## Defect formation energy, maximum shift of a host atom and outward shift of the neighbours in a set of point defects in crystals that contain tungsten

Using UPET 0.3.1 at the PET-OMat-S level, I obtained the defect formation energy, maximum shift of a host atom and outward shift of the neighbours for 19 point defects in crystals that contain tungsten, as tabulated below.

```
crystal   crystal structure                                                             defect  defect formation energy (eV)  max. shift of a host atom (Å)  mean outward shift of neighbours (Å)
TaWS4                     –                                 W vacancy, sheet, cell of 35 atoms                           5.4                           0.19                                   0.2
TaWN2                  Pmm2                                        W vacancy, cell of 31 atoms                          -1.4                           0.10                                   0.1
WSeS                      –                           S-on-W antisite, sheet, cell of 36 atoms                           5.6                           0.13                                   0.1
WMoSi4                 C2/m                                 Si-on-W antisite, cell of 36 atoms                           4.4                           0.06                                   0.0
WSiGe                  Fmm2   Ge-on-Si antisite (next to 3 Ge, 2 Si and 5 W), cell of 27 atoms                           0.6                           0.03                                   0.0
Ru6WMo                P-6m2                   W-on-Ru antisite (site 2 of 2), cell of 24 atoms                           0.5                           0.08                                   0.0
WMo2Se6                   –  Mo-on-Se antisite (next to 2 Mo and 1 W), sheet, cell of 27 atoms                           4.9                           0.07                                   0.0
TaCo3CuW                R3m                                 Cu-on-W antisite, cell of 24 atoms                           0.0                           0.16                                   0.0
WMo3                 P4/mmm                                 Mo-on-W antisite, cell of 32 atoms                           0.0                           0.00                                   0.0
WGe2                 I4/mmm                                        W vacancy, cell of 26 atoms                           1.5                           0.02                                   0.0
NbAlWC               P6_3mc                                 Al-on-W antisite, cell of 32 atoms                           0.7                           0.04                                   0.0
ZrHfW4                F-43m                                 W-on-Hf antisite, cell of 24 atoms                           1.5                           0.02                                   0.0
W3Mo                   P2/m                                       Mo vacancy, cell of 31 atoms                           3.2                           0.03                                   0.0
TaWMo                  P3m1                                Mo-on-Ta antisite, cell of 27 atoms                           0.0                           0.04                                   0.0
W3Mo2                I4/mmm                 W vacancy (next to 4 Mo and 4 W), cell of 24 atoms                           3.1                           0.03                                   0.0
WP2                    C2/m                                        W vacancy, cell of 35 atoms                           1.3                           0.19                                   0.0
W2MoN3                P-6m2                          N vacancy (next to 6 W), cell of 23 atoms                           0.4                           0.07                                   0.0
W2MoSi6                C222                                       Mo vacancy, cell of 35 atoms                           2.8                           0.10                                  -0.1
TiTaW                  Imma                                       Ti vacancy, cell of 35 atoms                           2.5                           0.24                                  -0.2
```

Within this table, the defect formation energy and the maximum shift of a host atom appear to be unrelated. Of all entries, the S-on-W antisite in WSeS has the highest defect formation energy (5.6 eV) and the W vacancy in TaWN2 the lowest (-1.4 eV). Defect energies are given for neutral defects, with atoms exchanged with the pure elements.